Films with (100) faces that contain sulfur: surface energy, band gap and mean nearest-neighbour distance

Here we collect calculated values of the surface energy, band gap and mean nearest-neighbour distance for 14 films with (100) faces that contain sulfur. Every value comes from r2SCAN calculations run in VASP.

| crystal | crystal structure | film | surface energy (J/m²) | band gap (eV) | mean nearest-neighbour distance (Å) |
|---|---|---|---|---|---|
| Pd4S(100) | P-42_1c | 5.1 Å | 1.1 | 0.000 | 2.280 |
| LaCuSO(100) | P4/nmm | 5.9 Å | 0.9 | 1.089 | 2.258 |
| FeS2(100) | Pnnm | 11.0 Å | 2.1 | 0.000 | 2.160 |
| SrAgSF(100) | P4/nmm | 8.1 Å | 0.8 | 1.268 | 2.464 |
| ZrS2(100) | Pca2_1 | 6.4 Å | 1.0 | 1.509 | 2.426 |
| ZrSiS(100) | P4/nmm | 16.0 Å | 1.7 | 0.000 | 2.577 |
| OsS2(100) | Pnnm | 4.5 Å | 2.3 | 0.000 | 2.196 |
| Cd5TeSe2S2(100) | I-4m2 | 6.5 Å | 0.4 | 1.566 | 2.580 |
| Zn3Se2S(100) | Cmc2_1 | 11.7 Å | 0.4 | 2.648 | 2.356 |
| Cd2SeS(100) | Pmn2_1 | 4.3 Å | 0.3 | 2.394 | 2.500 |
| Mg2SeS(100) | Pmmn | 5.6 Å | 1.1 | 0.977 | 2.557 |
| SnPbTeS(100) | Pmmn | 6.5 Å | 0.5 | 0.000 | 2.850 |
| Cd5Se2S3(100) | I-4m2 | 4.2 Å | 0.4 | 2.281 | 2.502 |
| CdHgS2(100) | Pca2_1 | 3.6 Å | 0.3 | 1.724 | 2.464 |

If we separate out the 5 crystals that contain selenium, their mean band gap comes to 1.973 eV, compared with 0.621 eV for the rest. There is a tendency, rather than a strict rule, for a larger band gap to accompany a lower surface energy. Compare ZrS2(100) with SnPbTeS(100). The band gap is 1.509 eV for ZrS2(100) and 0.000 eV for SnPbTeS(100), so ZrS2(100) has the larger band gap, but its surface energy is higher: 1.0 J/m² against 0.5 J/m².